Computed minimum direct gap and effective electron mass of sheets that contain tin

The minimum direct gap and effective electron mass in the following table were computed in GPAW with GLLB-SC, for 6 sheets that contain tin. I should mention that the geometries were relaxed with rev-vdW-DF2 before these calculations were done.

```
crystal	form	minimum direct gap (eV)	electron mass (mₑ)
Sn2BiSb3Te8	single layer	1.305	0.1
GeSnBi4Te8	single layer	1.568	0.1
Sn2SeS	single layer	1.867	0.2
GeSnSeS	3 layers	1.532	0.5
MgSnO2	3 layers	2.998	0.5
ZnSnS2	single layer	3.285	0.6
```

- Looking down the columns, the crystals with the larger minimum direct gap usually also have the larger effective electron mass.
- Compare Sn2SeS and GeSnSeS: the minimum direct gap is larger for Sn2SeS (1.867 eV, against 1.532 eV), but the effective electron mass is smaller (0.2 mₑ, against 0.5 mₑ).
- The smallest minimum direct gap belongs to Sn2BiSb3Te8, at 1.305 eV. The largest belongs to ZnSnS2, at 3.285 eV.